## Poisson's ratio and elastic constant C11 of crystals that contain molybdenum: calculated values

This table contains 13 crystals that contain molybdenum. Their Poisson's ratio and elastic constant C11 were computed in the unnamed code with PBEsol.

| crystal | structure | Poisson's ratio | C11 (GPa) |
|---|---|---|---|
| IrMo | R-3m | 0.276 | 583.75 |
| AlCu2Mo | F-43m | 0.393 | 178.45 |
| TaVMoP3 | P3m1 | 0.237 | 317.03 |
| Ti3Cu2Mo | P4/mmm | 0.365 | 213.24 |
| TaRhWMo | F-43m | 0.363 | 341.11 |
| Ta3MoN4 | P-6m2 | 0.245 | 660.11 |
| TiAl2Mo3C2 | P3m1 | 0.227 | 347.77 |
| WMoGe | R3m | 0.392 | 276.94 |
| Cu2RuMo | P4/mmm | 0.351 | 330.60 |
| TiVMo2N4 | P3m1 | 0.226 | 611.03 |
| MoPb2 | P6_222 | 0.307 | 151.89 |
| MoB2 | I4_1/amd | 0.274 | 543.27 |
| NbMo2CN2 | P3m1 | 0.249 | 629.92 |

The Poisson's ratio ranges from 0.226 for TiVMo2N4 to 0.393 for AlCu2Mo. A tendency is seen for the elastic constant C11 to fall as the Poisson's ratio rises: a higher Poisson's ratio mostly goes with a lower elastic constant C11. This tendency is not followed by IrMo and TaVMoP3. Although IrMo has the higher Poisson's ratio (0.276, compared with 0.237 for TaVMoP3), its elastic constant C11 of 583.75 GPa is higher than the 317.03 GPa of TaVMoP3. Although TiAl2Mo3C2 and TiVMo2N4 have almost equal Poisson's ratios (0.227 and 0.226), their elastic constants C11 are clearly different, at 347.77 GPa and 611.03 GPa.